Calculated mean nearest-neighbour distance and surface energy of films that contain lanthanum

For 9 films that contain lanthanum we compute the mean nearest-neighbour distance and surface energy with SevenNet-0, using SevenNet 0.13.0, and collect the results in the table below.

```
crystal	crystal structure	film	mean nearest-neighbour distance (Å)	surface energy (J/m²)
LaCo2P2(101)	I4/mmm	3.5 Å	2.357	1.144
La2SO2(11-20)	P-3m1	10.2 Å	2.454	0.812
La3In(111)	Cu3Au type	14.7 Å	3.514	0.489
LaOF(0001)	R-3m	13.4 Å	2.467	0.811
La2O3(0001)	P-3m1	12.1 Å	2.432	0.671
LaCoSi(100)	P4/nmm	8.1 Å	2.463	0.993
LaAlO3(11-20)	R-3c	8.0 Å	1.971	1.184
La4BiSb(100)	I4mm	7.0 Å	3.318	0.502
LaPd3(111)	Cu3Au type	4.9 Å	2.904	0.936
```

The table shows a general tendency for the mean nearest-neighbour distance to drop as the surface energy grows. Compare LaPd3(111) with La2O3(0001). The surface energy of LaPd3(111) is higher (0.936 J/m² against 0.671 J/m²), while its mean nearest-neighbour distance is larger (2.904 Å against 2.432 Å). For the surface energy, LaAlO3(11-20) marks the upper end of the table at 1.184 J/m², and La3In(111) marks the lower end at 0.489 J/m².